### Results for point defects in crystals that contain hafnium: density of states near the Fermi level and substitution energy

The table below gives the density of states near the Fermi level and substitution energy of 17 point defects in crystals that contain hafnium. All values were calculated with PBEsol in VASP 6.6.1.

```
crystal    crystal structure                                                              defect  DOS within 0.4 eV of the Fermi level (states/eV per atom)  substitution energy (eV)
Hf4BC3                 Pm-3m                                           F-doped, cell of 32 atoms                                                       0.20                      -3.8
HfWO4                   Cmmm                                          Ta-doped, cell of 24 atoms                                                       0.52                      -3.2
Hf4CrN5                 I4/m                                           O-doped, cell of 30 atoms                                                       0.39                      -1.5
HfTi2N3               I4/mmm                                           O-doped, cell of 30 atoms                                                       0.38                      -1.4
ZrHf3N4               P4/mmm                                           O-doped, cell of 32 atoms                                                       0.33                      -1.2
Zr2HfNbN4              P-6m2                                           O-doped, cell of 32 atoms                                                       0.34                      -1.2
ZrHfWMo3                 R3m                                          Re-doped, cell of 24 atoms                                                       0.55                      -0.5
HfZn2            cubic Laves                                          Zr-doped, cell of 24 atoms                                                       0.91                      -0.2
Hf                       hcp                                          Sc-doped, cell of 36 atoms                                                       0.87                      -0.1
Hf2TiVSi4                 Pm                                          Mo-doped, cell of 32 atoms                                                       0.50                       0.2
Hf2CN                   C2/m                                          Ti-doped, cell of 32 atoms                                                       0.24                       0.5
ZrHf                 WC type  Ta-doped, +2% biaxial strain in the (0001) plane, cell of 36 atoms                                                       1.00                       0.7
HfTi2CN2              I4/mmm                                           B-doped, cell of 30 atoms                                                       0.36                       1.2
HfTa4C5                 C2/m                                           P-doped, cell of 30 atoms                                                       0.29                       1.6
HfTiN                   Cmmm                                          Fe-doped, cell of 24 atoms                                                       0.55                       2.1
Zr2HfCN2                P3m1                                           P-doped, cell of 24 atoms                                                       0.29                       3.1
HfNi2Si2              I4/mmm                                          Bi-doped, cell of 25 atoms                                                       0.49                       3.3
```

No crystal in the table exceeds the substitution energy of Bi-doped HfNi2Si2, which is 3.3 eV, and none falls below that of F-doped Hf4BC3, which is -3.8 eV. We see no clear connection between the density of states near the Fermi level and the substitution energy of these crystals. The defect energies refer to neutral defects, with atoms exchanged with the pure elements.